**Calculated volume per atom, net spin moment per atom and formation energy of crystals that contain iron**

Calculations with PBE in VASP provide the volume per atom, net spin moment per atom and formation energy of the 15 crystals that contain iron shown in the table below. Of the quantities listed, only the mean atomic mass is independent of the calculations, since it is fixed by the formula.

| crystal | structure | volume per atom (Å³) | mean atomic mass (u) | net moment per atom (μB) | formation energy (eV/atom) |
|---|---|---|---|---|---|
| LiTiFeO4 | Imm2 | 10.3 | 24.95 | 0.0 | -2.200 |
| LiYFe | Pnma | 19.5 | 50.56 | 0.5 | 0.267 |
| Ta2CrFe3 | Cmcm | 13.0 | 96.91 | 0.2 | -0.189 |
| Ga2FeCo | Pmc2_1 | 12.9 | 63.56 | 0.7 | -0.103 |
| Mn3Fe2RuAs3 | Amm2 | 13.7 | 66.93 | 1.4 | -0.202 |
| Zr2Nb3Fe | P6_3/mmc | 18.9 | 86.17 | 0.0 | -0.058 |
| TaFeP | Pnma | 12.7 | 89.26 | 0.0 | -0.854 |
| MnFePdPt | P4mm | 14.7 | 103.07 | 2.0 | -0.119 |
| Ti6Fe16Sn7 | Fm-3m | 16.1 | 69.37 | 0.9 | 0.062 |
| FeCoMo | Cmcm | 12.1 | 70.24 | 0.6 | 0.001 |
| Hf2Fe3Ge | P6_3/mmc | 14.5 | 99.52 | 0.7 | -0.480 |
| Fe2Mo3B | P4_132 | 13.0 | 68.39 | 0.7 | 0.070 |
| InFe6Ge6 | P6/mmm | 14.3 | 68.13 | 0.0 | -0.009 |
| LaFe4Si2 | Pnnm | 15.1 | 59.78 | 1.0 | -0.367 |
| Nb3Fe20B6 | Fm-3m | 10.6 | 50.36 | 1.1 | -0.264 |

Comparing the net spin moment per atom with the volume per atom across the table reveals no consistent pattern.